# Screening of crystals of two elements: band gap and mean nearest-neighbour distance

For each of 8 crystals of two elements, the band gap and mean nearest-neighbour distance given in the table were obtained from rVV10 calculations carried out with the unnamed plane-wave code.

\begin{tabular}{lrr}
\hline
crystal & band gap (eV) & mean nearest-neighbour distance (Å) \\
\hline
GaTe (Cm) & 0.0 & 2.6009 \\
MoTe2 (Pa-3) & 0.0 & 2.8240 \\
ZrN (rock salt) & 0.0 & 2.3134 \\
ZrSe2 (fluorite) & 0.0 & 2.8783 \\
Bi2Te3 (R-3m) & 0.2 & 3.1590 \\
ThSe3 (P2\_1/m) & 1.0 & 2.7184 \\
PbI2 (R-3m) & 2.0 & 3.2788 \\
CO2 (I-42d) & 7.6 & 1.4081 \\
\hline
\end{tabular}

Taken across the table, band gap and mean nearest-neighbour distance vary without any evident pattern between them.